Crystals of space group I4_1/amd that contain oxygen: minimum direct gap, birefringence and static permittivity

This table holds minimum direct gap, birefringence and static permittivity for 7 crystals of space group I4_1/amd that contain oxygen. The calculations used r2SCAN+D3(BJ) as implemented in the unnamed code. Mean atomic masses come from the formulas, not from the calculations.

| crystal | mean atomic mass (u) | minimum direct gap (eV) | birefringence, extraordinary less ordinary index | static relative permittivity |
|---|---|---|---|---|
| TiO2 | 26.6 | 2.876 | -0.09 | 44.7 |
| ZrO2 | 41.1 | 4.718 | -0.04 | 14.9 |
| BSbO4 | 32.8 | 2.541 | -0.02 | 11.7 |
| NbBO4 | 28.0 | 3.172 | -0.02 | 16.5 |
| TaBO4 | 42.6 | 4.110 | 0.00 | 14.2 |
| ZrSiO4 | 30.6 | 5.512 | 0.05 | 12.2 |
| HfSiO4 | 45.1 | 6.409 | 0.05 | 11.5 |

A higher birefringence tends to go with a lower static permittivity. Not all crystals follow this. TaBO4 has a higher birefringence than BSbO4, 0.00 against -0.02. Its static permittivity, 14.2, is still higher than the 11.7 of BSbO4. The highest static permittivity is found for TiO2 (44.7), the lowest static permittivity for HfSiO4 (11.5).